The table lists the lattice parameter a and band gap of 7 crystals of space group P3m1, calculated with revPBE+D3 in GPAW 26.7.0. Only the mean atomic mass is taken directly from the formula.

| crystal | a (Å) | band gap (eV) | mean atomic mass (u) |
|---|---|---|---|
| Zn4SeS3 | 3.83 | 1.835 | 54.6 |
| Zn2SeS | 3.88 | 1.721 | 60.4 |
| Cd4SeS3 | 4.17 | 0.996 | 78.1 |
| MgZnCdO3 | 3.36 | 0.617 | 41.7 |
| Cd2TeS | 4.35 | 0.206 | 96.1 |
| Hg2TeS | 4.39 | 0.000 | 140.2 |
| Hg4SeS3 | 4.22 | 0.000 | 122.2 |

Crystals with a larger lattice parameter a tend to have a higher mean atomic mass as well. The tendency does not hold for Cd2TeS and Hg4SeS3: the lattice parameter a of Cd2TeS is larger (4.35 Å against 4.22 Å), but its mean atomic mass, 96.1 u, is lower than that of Hg4SeS3, 122.2 u. Among the crystals, 3 contain zinc. Their mean lattice parameter a is 3.69 Å, that of the others 4.28 Å.

As is usual for revPBE+D3, the calculated band gaps tend to be smaller than measured ones.